This covers 15 films that contain indium. For each one the table gives mean nearest-neighbour distance, band gap and surface energy, calculated with PBE in GPAW.

| crystal | crystal structure | film | mean nearest-neighbour distance (Å) | band gap (eV) | surface energy (J/m²) |
|---|---|---|---|---|---|
| GaInBi2(001) | P4_2/nmc | 4.9 Å | 3.0412 | 0.00 | 0.20 |
| InCd(010) | Cmmm | 18.9 Å | 3.2197 | 0.00 | 0.35 |
| AlIn(101) | P4/mmm | 7.7 Å | 2.9848 | 0.00 | 0.38 |
| GaInBiAs(11-20) | R3m | 6.7 Å | 2.6084 | 0.25 | 0.39 |
| InP(10-10) | wurtzite | 3.6 Å | 2.5130 | 1.69 | 0.41 |
| In5AsP4(100) | Imm2 | 4.2 Å | 2.5225 | 1.77 | 0.45 |
| Ga3InAs4(010) | Cm | 6.2 Å | 2.5024 | 0.92 | 0.47 |
| GaInAs2(100) | C2 | 14.8 Å | 2.5343 | 0.56 | 0.49 |
| AlInAsP(11-20) | R3m | 12.4 Å | 2.4614 | 1.08 | 0.52 |
| AlIn2As3(100) | I-4m2 | 6.4 Å | 2.5778 | 0.38 | 0.57 |
| Li3GaIn(11-20) | R3m | 4.6 Å | 2.7341 | 0.00 | 0.60 |
| Li3In(100) | I4/mmm | 8.4 Å | 2.8674 | 0.00 | 0.60 |
| In2Pt(111) | antifluorite | 18.7 Å | 2.7918 | 0.00 | 0.72 |
| MnInNi2(110) | Heusler | 4.3 Å | 2.5079 | 0.00 | 1.29 |
| InAlN2(11-20) | P3m1 | 6.7 Å | 1.9176 | 1.11 | 1.33 |

- If you sort by mean nearest-neighbour distance, the band gap mostly drops as you go. A larger mean nearest-neighbour distance tends to mean a smaller band gap.
- GaInBiAs(11-20) and MnInNi2(110) go against this. GaInBiAs(11-20) has the larger mean nearest-neighbour distance of the two (2.6084 Å against 2.5079 Å), but its band gap is larger: 0.25 eV against 0.00 eV.
- There is a further exception in In5AsP4(100) and Ga3InAs4(010). In5AsP4(100) has the larger mean nearest-neighbour distance (2.5225 Å against 2.5024 Å), but its band gap of 1.77 eV is larger than the 0.92 eV of Ga3InAs4(010).
- InP(10-10) and Ga3InAs4(010) have nearly the same mean nearest-neighbour distance, 2.5130 Å and 2.5024 Å. Their band gaps differ clearly: 1.69 eV against 0.92 eV.
- I split the table. The 3 crystals that contain phosphorus average 1.51 eV in band gap. The remaining ones average 0.27 eV.